Table of electron affinity, minimum direct gap and ionisation energy for 8 single layers. The calculations were done in GPAW with HSE06@PBE. Structures come from an earlier relaxation with PBEsol.

\begin{tabular}{lrrr}
\hline
crystal & electron affinity (eV) & minimum direct gap (eV) & ionisation energy (eV) \\
\hline
ZrSn2S6 & 5.273 & 2.45 & 7.178 \\
PbSeO3 & 5.019 & 2.48 & 7.076 \\
ZrBrN & 4.039 & 3.28 & 6.889 \\
Zr2SeS3 & 4.851 & 1.73 & 6.503 \\
Hf2SeS3 & 4.760 & 1.72 & 6.409 \\
Bi4Te3S3 & 4.823 & 1.16 & 5.665 \\
ZrIN & 3.816 & 3.03 & 5.527 \\
Ga3P2N & 3.175 & 2.17 & 5.341 \\
\hline
\end{tabular}

The electron affinity runs from 3.175 eV for Ga3P2N up to 5.273 eV for ZrSn2S6. Roughly speaking, ionisation energy follows electron affinity: a larger electron affinity mostly goes with a higher ionisation energy. Not every pair follows it. For Bi4Te3S3 the electron affinity is 4.823 eV and for ZrBrN it is 4.039 eV, but the ionisation energy of Bi4Te3S3 (5.665 eV) is lower than that of ZrBrN (6.889 eV). Mean electron affinity: 3.677 eV for the 3 crystals that contain nitrogen, 4.945 eV for all others.